**Layer spacing, interlayer binding energy and mean nearest-neighbour distance for a set of sheets that contain indium**

The table lists the layer spacing, interlayer binding energy and mean nearest-neighbour distance of 9 sheets that contain indium. All values were calculated with PET-OMAD-S+D3(BJ) in UPET.

| crystal | form | layer spacing (Å) | binding energy of the two layers (J/m²) | mean nearest-neighbour distance (Å) |
|---|---|---|---|---|
| GaInSe2 | turned 180°, Se over a hollow | 7.84 | 0.4925 | 2.537 |
| In2S3 | parallel, S over S | 9.37 | 0.3231 | 2.556 |
| GaInS2 | turned 180°, S over In | 7.72 | 0.4353 | 2.417 |
| InSe | parallel, Se over Se | 8.81 | 0.3180 | 2.625 |
| GaInTeSe | turned 180°, Se over a hollow | 7.97 | 0.5162 | 2.610 |
| In2SeS | turned 180°, S over In | 7.99 | 0.4650 | 2.567 |
| InBiTe2Se | parallel, Te over In | 9.61 | 0.6598 | 2.915 |
| InTe | turned 180°, Te over In | 8.52 | 0.4803 | 2.781 |
| GaInTe2 | parallel, Te over a hollow | 8.24 | 0.4971 | 2.658 |

The mean nearest-neighbour distance was largest for InBiTe2Se and smallest for GaInS2, with values of 2.915 Å and 2.417 Å. A larger mean nearest-neighbour distance tended to go with a larger layer spacing in this table. Not every pair followed it. GaInTe2 had a larger mean nearest-neighbour distance than In2S3 (2.658 Å against 2.556 Å), but a layer spacing of 8.24 Å, which was smaller than the 9.37 Å of In2S3.